Calculations with HSE06@PBE in GPAW give the band gap, electron affinity and ionisation energy of the 14 films with (010) faces collected in the table. The calculations use structures that had previously been relaxed with PBEsol.

| crystal | crystal structure | film | band gap (eV) | electron affinity (eV) | ionisation energy (eV) |
|---|---|---|---|---|---|
| CsInTe3(010) | P2_1/c | 6.6 Å | 2.42 | 2.55 | 5.0 |
| NaLiAl2O4(010) | C2/m | 5.7 Å | 5.20 | 1.67 | 6.9 |
| ZnCdSnO4(010) | – | 10 Å, Zn at the surface | 2.46 | 5.57 | 8.0 |
| Ga3As2P(010) | Imm2 | 5.9 Å | 0.90 | 4.64 | 5.5 |
| NbNO(010) | P2_1/c | 10.0 Å | 1.93 | 1.91 | 3.8 |
| Li4TaAlO6(010) | Amm2 | 10.3 Å | 5.23 | 1.15 | 6.4 |
| SiO2(010) | Pna2_1 | 10.6 Å | 5.62 | 3.77 | 9.4 |
| GeSnS2(010) | Cm | 5.9 Å | 0.84 | 3.74 | 4.6 |
| ZnGeN2(010) | P2_1/c | 9.6 Å | 2.90 | 3.92 | 6.8 |
| CsCNO(010) | Pnma | 9.6 Å | 5.61 | 0.89 | 6.5 |
| Al2GaN3(010) | Imm2 | 9.4 Å | 3.53 | 3.07 | 6.6 |
| AgBi2S3Cl(010) | P2_1/m | 7.9 Å | 1.89 | 4.03 | 5.9 |
| Nb2O5(010) | Pmmn | 6.4 Å | 3.71 | 3.26 | 7.0 |
| InAlN2(010) | Pmc2_1 | 11.5 Å | 2.13 | 3.91 | 6.0 |

By and large, ionisation energy and band gap rise together in this table, with a higher ionisation energy usually meaning a larger band gap. An exception is ZnCdSnO4(010): its ionisation energy is higher than that of Li4TaAlO6(010) (8.0 eV against 6.4 eV), yet its band gap is smaller (2.46 eV against 5.23 eV). Another counter-example is provided by Nb2O5(010) and CsCNO(010). Of the two, Nb2O5(010) has the higher ionisation energy (7.0 eV against 6.5 eV), but its band gap (3.71 eV) is smaller than that of CsCNO(010) (5.61 eV). Of all the crystals listed, SiO2(010) has the highest ionisation energy (9.4 eV) and NbNO(010) the lowest (3.8 eV).